The table lists Young's modulus, elastic constant C11 and elastic constant C12 for 12 crystals of space group Im-3m, all calculated with PET-OMat-S in UPET 0.3.1.

| crystal | Young's modulus (GPa) | C11 (GPa) | C12 (GPa) |
|---|---|---|---|
| La3ScAg4 | 52 | 75.1 | 44 |
| Y3ScAu4 | 71 | 110.2 | 73 |
| ScZn3Ag4 | 38 | 79.8 | 75 |
| Ti4Ni7Ge6 | 155 | 231.4 | 115 |
| InNi4Ge3 | 38 | 137.2 | 116 |
| Zr4Ni7Ge6 | 161 | 225.0 | 118 |
| Hf4Co3Ni | 124 | 200.2 | 120 |
| Hf4Ni7Ge6 | 147 | 230.1 | 125 |
| Al3Ni4Sn | 154 | 186.9 | 130 |
| InMo7 | 206 | 294.6 | 176 |
| Ta5W3 | 139 | 297.8 | 181 |
| CoW7 | 318 | 399.6 | 211 |

In most pairs of crystals, the one with the higher Young's modulus also had the higher elastic constant C11. The comparison of Zr4Ni7Ge6 with Ta5W3 ran the other way. With 161 GPa against 139 GPa, Zr4Ni7Ge6 had the higher Young's modulus, yet its elastic constant C11 of 225.0 GPa was lower than the 297.8 GPa of Ta5W3. Averaged over the 3 crystals that contain scandium, the Young's modulus was 54 GPa. For the rest it was 160 GPa.